Table of effective electron mass, volume per atom and maximum zone-centre phonon frequency without LO shift for crystals that contain aluminium

The table lists the effective electron mass, volume per atom and maximum zone-centre phonon frequency without LO shift of 14 crystals that contain aluminium, calculated with PBE in the unnamed plane-wave code.

| crystal | structure | electron mass (mₑ) | volume per atom (Å³) | max. phonon at Γ, no LO shift (cm⁻¹) |
|---|---|---|---|---|
| Sc3AlGa2N6 | Cm | 0.32 | 12.749 | 723.30 |
| ScAlO3 | P4/mbm | 0.82 | 9.629 | 850.58 |
| AlGaIn2N4 | Cm | 0.10 | 13.562 | 671.01 |
| YAlGaN3 | P3m1 | 0.39 | 10.979 | 642.34 |
| Zn6Al3GaO12 | Cm | 0.25 | 11.030 | 742.24 |
| LaYAl2O6 | P-3m1 | 0.40 | 12.879 | 855.73 |
| Sc3Al2InN6 | P4mm | 0.25 | 10.914 | 786.16 |
| Al4GaAs4P | R3m | 0.10 | 22.984 | 423.80 |
| LuSc3Al2Ga2O12 | R3 | 0.54 | 10.680 | 681.81 |
| InAlN2 | R3m | 0.10 | 13.271 | 698.06 |
| YAlO3 | Imma | 0.81 | 10.396 | 733.82 |
| Al2InAs2P | Imm2 | 0.09 | 24.347 | 413.57 |
| Ba2TaAlO6 | Fm-3m | 0.91 | 12.947 | 750.98 |
| Sc4Al3InN8 | C2/m | 0.48 | 10.588 | 680.36 |

Of all entries, the effective electron mass is largest for Ba2TaAlO6, at 0.91 mₑ, and smallest for Al2InAs2P, at 0.09 mₑ. Volume per atom and effective electron mass mostly move in opposite directions in this set. The trend does not hold for Ba2TaAlO6 compared with Sc3Al2InN6. With a volume per atom of 12.947 Å³ against 10.914 Å³, Ba2TaAlO6 still has the larger effective electron mass, 0.91 mₑ against 0.25 mₑ. The 6 crystals that contain oxygen have a mean effective electron mass of 0.62 mₑ. For the others, the mean is 0.23 mₑ. YAlO3 and Sc4Al3InN8 are close in volume per atom, at 10.396 Å³ and 10.588 Å³, yet their effective electron mass differs markedly, 0.81 mₑ for YAlO3 and 0.48 mₑ for Sc4Al3InN8. Volumes from PBE tend to be slightly too large, which makes densities slightly too low.